### Table of transverse speed of sound, lattice parameter a and minimum optical phonon frequency for crystals of space group P4_2/mnm

For 6 crystals of space group P4_2/mnm I computed transverse speed of sound, lattice parameter a and minimum optical phonon frequency at the PET-OMAD-S level in UPET 0.3.1. The table gives the values.

```
crystal  transverse speed of sound (km/s)  a (Å)  min. optical phonon at Γ (cm⁻¹)
In3Os                               2.421  7.001                             52.6
GaN                                 3.779  5.471                             77.1
AlN                                 5.429  5.293                            137.5
InP                                 2.156  7.183                             22.2
GaP                                 2.969  6.635                             30.9
BeO                                 6.304  4.612                            163.2
```

The highest transverse speed of sound in the table belongs to BeO (6.304 km/s), the lowest to InP (2.156 km/s). If I sort the table by ascending transverse speed of sound, it is sorted by descending lattice parameter a.